Crystals that contain nitrogen compared by minimum direct gaps

Here are 10 crystals that contain nitrogen. Their minimum direct gaps were calculated with HISS in the unnamed plane-wave code. The crystal structures used here were relaxed with r2SCAN first. The mean atomic mass column is taken from the formula, not calculated.

```
crystal     structure  mean atomic mass (u)  minimum direct gap (eV)
Hf2GeN4         P-3m1                  69.4                      1.7
Al2GaInN4        P3m1                  36.8                      3.1
Al3InN4          Amm2                  31.5                      4.0
Sc2AlIn2N5       C2/m                  41.7                      3.4
BeAl2SiN4       I-42m                  18.4                      5.5
Hf2SiN4         P-3m1                  63.0                      0.6
Al3GaInN5         R3m                  33.6                      3.0
Al3GaP2N2        P3m1                  30.1                      0.5
MgZn2N2         P-3m1                  36.6                      2.2
Ge2N2O         Cmc2_1                  37.9                      5.5
```

Here the mean atomic mass and the minimum direct gap look unrelated.